The table lists electron affinity, band gap and ionisation energy for 10 films that contain tellurium. I calculated every value with r2SCAN+rVV10, running VASP 6.6.1. The crystal structures were relaxed with PBE before these calculations.

```
crystal,crystal structure,film,electron affinity (eV),band gap (eV),ionisation energy (eV)
BaTe(110),rock salt,12.5 Å,2.52,1.515,4.032
MgZnTe2(11-20),P3m1,8.9 Å,3.20,2.690,5.892
Pb5TeS4(110),C2/m,8.2 Å,3.45,1.387,4.832
Mg2BeCd2Te5(11-20),R3m,9.0 Å,3.47,2.361,5.830
CdTe(10-10),wurtzite,4.0 Å,3.54,2.066,5.607
PbTe(001),rock salt,19.7 Å,3.56,1.316,4.873
Zn4TeSe2S(11-20),P3m1,10.2 Å,3.64,2.008,5.649
Ge2Sb2Te5(010),Cm,12.2 Å,4.12,0.583,4.705
GeSnTeSe(11-20),R3m,19.1 Å,4.17,0.617,4.789
Tl2CdSnTe4(100),I-42m,4.3 Å,4.53,0.867,5.400
```

Broadly speaking, a crystal with a larger band gap also has a higher ionisation energy, but the pattern is not strict. Compare BaTe(110) with Tl2CdSnTe4(100). The band gap of BaTe(110) is larger (1.515 eV against 0.867 eV), and still its ionisation energy of 4.032 eV is lower than that of Tl2CdSnTe4(100), which is 5.400 eV. The largest band gap belongs to MgZnTe2(11-20) (2.690 eV), while Ge2Sb2Te5(010) has the smallest (0.583 eV).